# Calculated bulk modulus, volume per atom and shear modulus for crystals of space group Pmm2

For 6 crystals of space group Pmm2 we now have bulk modulus, volume per atom and shear modulus, calculated at the PBEsol level in GPAW. They are all in the table.

```
crystal     bulk modulus (GPa)  volume per atom (Å³)  shear modulus (GPa)
AlIn3Sb4                  46.5                 32.83                23.03
Mg3CdTe3Se                40.1                 31.68                12.67
GaIn3As4                  59.7                 26.75                28.85
AlBSbAs                   81.1                 20.50                48.00
ScZrTaV                  117.3                 18.48                39.33
GaB3As4                  116.4                 15.67                90.05
```

Roughly speaking, bulk modulus runs against volume per atom: a larger volume per atom mostly goes with a lower bulk modulus. Not every pair follows it. For AlIn3Sb4 the volume per atom is 32.83 Å³ and for Mg3CdTe3Se it is 31.68 Å³, but the bulk modulus of AlIn3Sb4 (46.5 GPa) is higher than that of Mg3CdTe3Se (40.1 GPa). AlIn3Sb4 comes out with the largest volume per atom, 32.83 Å³. The smallest volume per atom belongs to GaB3As4, at 15.67 Å³.